### Overview of maximum shift of a host atom, defect formation energy and outward shift of the neighbours in point defects in crystals that contain nitrogen

This table collects calculated maximum shift of a host atom, defect formation energy and outward shift of the neighbours for 10 point defects in crystals that contain nitrogen, obtained with PET-OMAD-S in UPET 0.3.1.

```
crystal,crystal structure,defect,max. shift of a host atom (Å),defect formation energy (eV),mean outward shift of neighbours (Å)
Ta2NbN3,P-6,"Ta-on-Nb antisite, cell of 36 atoms",0.012,-0.08,-0.012
TaN,P-62m,"N vacancy, cell of 35 atoms",0.065,0.44,-0.020
WMo3N4,P-6m2,"N vacancy (next to 6 Mo), cell of 31 atoms",0.055,1.69,-0.034
TaW2N3,P-6m2,"N vacancy (next to 3 Ta and 3 W), cell of 23 atoms",0.040,2.02,-0.027
Ta2Nb2CN3,P3m1,"N vacancy (site 1 of 3), cell of 31 atoms",0.031,2.47,-0.023
AlIn2As2N,Imm2,"Al vacancy, cell of 29 atoms",0.682,2.57,0.681
NbN,WC type,"Nb vacancy, cell of 35 atoms",0.128,2.87,0.103
Hf4SiCN2,C2/m,"Si-on-N antisite, cell of 24 atoms",0.156,3.33,0.112
Si2GeN4,R3m,"N vacancy (site 3 of 4), cell of 27 atoms",0.046,4.37,0.030
ZrNbCN,P4/mmm,"Zr vacancy, +3.6% biaxial strain in the (001) plane, cell of 31 atoms",0.079,4.71,0.043
```

Of all entries, the Al vacancy in AlIn2As2N has the largest maximum shift of a host atom, 0.682 Å, and the Ta-on-Nb antisite in Ta2NbN3 the smallest, 0.012 Å. Crystals with a larger maximum shift of a host atom mostly have a larger outward shift of the neighbours as well, though not without exception. Against this tendency, the N vacancy in WMo3N4 combines a larger maximum shift of a host atom than the Ta-on-Nb antisite in Ta2NbN3 (0.055 Å against 0.012 Å) with an outward shift of the neighbours that is smaller (-0.034 Å against -0.012 Å).

Defect energies are for neutral defects, with atoms exchanged with the pure elements.